The table below lists band gaps for 9 crystals that contain phosphorus. These are calculated values, obtained with r2SCAN+D4 using the unnamed plane-wave code. For the structures themselves, a relaxation with PBE was done first, and these calculations start from it. Unlike the other columns, the mean atomic mass does not depend on the calculations. It is given by the formula.

```
crystal            mean atomic mass (u)  band gap (eV)
AlIn3P4 (Amm2)                    61.92          1.401
AlIn3As2P2 (Pmm2)                 72.90          0.831
AlBP2 (Cm)                        24.93          1.500
AlP (wurtzite)                    28.98          2.310
BP (wurtzite)                     20.89          1.230
In6Sb3AsP2 (P31m)                 99.26          0.000
AlIn3As2P2 (Amm2)                 72.90          0.856
GaIn2BP4 (Pm)                     54.26          0.423
Ga4As3P (R3m)                     66.83          0.889
```

If you compare mean atomic masses and band gaps, the crystals with the higher mean atomic masses mostly have the smaller band gaps. An example that does not fit is AlP against BP: 28.98 u against 20.89 u in mean atomic mass, but 2.310 eV against 1.230 eV in band gap, so the band gap of AlP is larger. Another exception shows up when AlIn3As2P2 (Amm2) is compared with GaIn2BP4. The mean atomic mass of AlIn3As2P2 (Amm2) is higher, 72.90 u against 54.26 u, yet its band gap is larger: 0.856 eV for AlIn3As2P2 (Amm2) and 0.423 eV for GaIn2BP4. The largest band gap in the table belongs to AlP (2.310 eV), and the smallest to In6Sb3AsP2 (0.000 eV).